**Calculated mean nearest-neighbour distance, longitudinal speed of sound and Debye temperature of crystals of space group Fm-3m**

I ran r2SCAN calculations in the unnamed plane-wave code for 12 crystals of space group Fm-3m. The table gives the resulting mean nearest-neighbour distance, longitudinal speed of sound and Debye temperature for each of them.

| crystal | mean nearest-neighbour distance (Å) | longitudinal speed of sound (km/s) | elastic Debye temperature (K) |
|---|---|---|---|
| Ca2SiGeO6 | 1.9500 | 9.493 | 873.2 |
| KLaTi2O6 | 2.1123 | 8.269 | 691.1 |
| BaSrTi2O6 | 2.1399 | 7.856 | 662.2 |
| Sr2HfGeO6 | 2.0897 | 6.943 | 574.7 |
| MgMnF6 | 1.8218 | 6.997 | 537.8 |
| Ba2TaAlO6 | 2.1487 | 6.477 | 527.7 |
| Zn6SnO8 | 2.1042 | 6.052 | 468.5 |
| TaAlPb2O6 | 2.1053 | 5.744 | 461.2 |
| Ca6SiGeN2 | 2.5919 | 6.475 | 454.7 |
| K2SeBr6 | 2.8320 | 2.641 | 152.0 |
| Cs2SnCl6 | 2.7336 | 2.434 | 143.2 |
| Rb2SeBr6 | 2.8481 | 2.438 | 141.2 |

Of all entries, Rb2SeBr6 has the largest mean nearest-neighbour distance, at 2.8481 Å, and MgMnF6 the smallest, at 1.8218 Å. I see a tendency for mean nearest-neighbour distance and Debye temperature to move in opposite directions, with some exceptions. Among the exceptions I count KLaTi2O6 and MgMnF6. Here the crystal with the larger mean nearest-neighbour distance, KLaTi2O6 (2.1123 Å against 1.8218 Å), has the higher Debye temperature (691.1 K against 537.8 K). Keep in mind that these calculations say nothing about whether each crystal can actually be made. Some are known only on paper.